### Table of mean nearest-neighbour distance and density for crystals of space group C2/m that contain aluminium

The table lists the mean nearest-neighbour distance and density of 7 crystals of space group C2/m that contain aluminium, calculated with MEAM in LAMMPS. Unlike the other columns, the mean atomic mass follows from the formula rather than from the calculations.

| crystal | mean nearest-neighbour distance (Å) | density (g/cm³) | mean atomic mass (u) |
|---|---|---|---|
| AlNi5 | 2.47 | 7.9 | 53 |
| AlNi | 2.53 | 5.7 | 43 |
| Al8Co3 | 2.63 | 4.4 | 36 |
| Al6Co | 2.66 | 3.5 | 32 |
| Al5Ni | 2.67 | 3.6 | 32 |
| MgAl5 | 2.87 | 2.5 | 27 |
| MgAl4 | 2.87 | 2.5 | 26 |

The mean atomic mass and the mean nearest-neighbour distance mostly move in opposite directions across the table.